**Crystals that contain gallium: maximum zone-centre phonon frequency without LO shift, mean nearest-neighbour distance and band gap**

Below you will find 6 crystals that contain gallium, each with its maximum zone-centre phonon frequency without LO shift, mean nearest-neighbour distance and band gap as calculated in VASP with r2SCAN.

```
crystal   structure  max. phonon at Γ, no LO shift (cm⁻¹)  mean nearest-neighbour distance (Å)  band gap (eV)
SrGaSn     P6_3/mmc                                 199.1                                 2.94          0.000
GaNi3    Cu3Au type                                 288.3                                 2.50          0.000
GaFe3    Cu3Au type                                 306.2                                 2.57          0.000
GaP            R-3m                                 466.1                                 2.29          1.022
YGa2N3         Immm                                 613.1                                 2.13          1.355
Ga3As2P       I-4m2                                 355.1                                 2.41          1.357
```

The maximum zone-centre phonon frequency without LO shift and the band gap mostly move together in this table, with a higher maximum zone-centre phonon frequency without LO shift usually meaning a larger band gap. Compare GaP with Ga3As2P: the maximum zone-centre phonon frequency without LO shift is 466.1 cm⁻¹ for GaP and 355.1 cm⁻¹ for Ga3As2P, so GaP has the higher maximum zone-centre phonon frequency without LO shift. Even so, its band gap of 1.022 eV is smaller than the 1.357 eV of Ga3As2P.